Calculated density and mean nearest-neighbour distance for crystals of space group I4_1md that contain germanium

Below are 10 crystals of space group I4_1md that contain germanium. Their density and mean nearest-neighbour distance come from calculations with SevenNet-l3i5, run in SevenNet 0.13.0. The mean atomic mass is not a calculated result. It follows directly from the formula of each crystal.

```
crystal,density (g/cm³),mean atomic mass (u),mean nearest-neighbour distance (Å)
LaGaGe,6.6,94,2.7653
LaPtGe,9.6,136,2.7626
LaAlGe,5.6,80,2.7556
CeAlGe,5.9,80,2.7232
SmAlGe,6.3,83,2.7020
YAlGe,4.9,63,2.6731
LaIrGe,9.7,135,2.6294
HfGeO4,7.7,53,1.9347
GeSnO4,6.3,43,1.9333
SiGeO4,5.2,27,1.7981
```

The mean nearest-neighbour distance is largest for LaGaGe (2.7653 Å) and smallest for SiGeO4 (1.7981 Å). Compare the columns for mean atomic mass and mean nearest-neighbour distance. Where the mean atomic mass is higher, the mean nearest-neighbour distance is mostly larger too. The tendency does not hold everywhere. Take LaIrGe and LaAlGe. The mean atomic mass of LaIrGe is 135 u and that of LaAlGe is 80 u, so LaIrGe has the higher mean atomic mass. Even so, the mean nearest-neighbour distance of LaIrGe is smaller than that of LaAlGe, 2.6294 Å compared with 2.7556 Å.